### Energy above the bulk and mean nearest-neighbour distance of single layers: calculated values

I ran PBE+D3(BJ) calculations in GPAW for 16 single layers, and the table gives their energy above the bulk and mean nearest-neighbour distance.

```
crystal      energy above the bulk (J/m²)  mean nearest-neighbour distance (Å)
Ni2TeSe                              0.99                                 2.40
As                                   0.63                                 2.47
WMo3Se7S                             0.56                                 2.50
Hf2VSe6                              0.49                                 2.59
LuVS6                                0.47                                 2.27
Zr2HfTeSe5                           0.44                                 2.69
Bi2TeSeS                             0.43                                 2.94
ScVAs2Br2                            0.41                                 2.51
Hf2TeSeS2                            0.40                                 2.62
Hf2Sn2Se3S5                          0.36                                 2.58
Sn3Se5S                              0.35                                 2.67
Sn3Se2S4                             0.32                                 2.61
AgI                                  0.31                                 2.91
BaSnF4                               0.26                                 2.34
Mg2ZnCl6                             0.20                                 2.49
AlCl3                                0.18                                 2.33
```

At the top of the mean nearest-neighbour distance range is Bi2TeSeS with 2.94 Å, and at the bottom is LuVS6 with 2.27 Å. There is no clear trend linking the energy above the bulk to the mean nearest-neighbour distance in these results.